## Static permittivity and Poisson's ratio of crystals that contain niobium

We calculate the static permittivity and Poisson's ratio of 12 crystals that contain niobium with PBE in VASP 6.6.1, and the following table reports the results.

| crystal | static relative permittivity | Poisson's ratio |
|---|---|---|
| Sc2TaNbO8 (P2) | 27 | 0.32 |
| Cs3NbO8 (I-42m) | 11 | 0.32 |
| LiNbO3 (R-3) | 25 | 0.32 |
| NbBiO4 (P2/c) | 63 | 0.31 |
| NaLiNb2O6 (R3) | 36 | 0.30 |
| ScNbSi2O8 (I-4m2) | 16 | 0.29 |
| NbAg3S4 (P-43m) | 5 | 0.28 |
| LiNbO3 (R3c) | 37 | 0.27 |
| Na2NbSbO6 (Fm-3m) | 48 | 0.25 |
| Ba2LuNbO6 (Fm-3m) | 63 | 0.24 |
| NbCu3Se3S (R3m) | 7 | 0.23 |
| NbCu3SeS3 (R3m) | 7 | 0.23 |

The data reveal no systematic link between the static permittivity and the Poisson's ratio. For the 3 crystals that contain sulfur, the static permittivity averages 6. The remaining crystals average 36.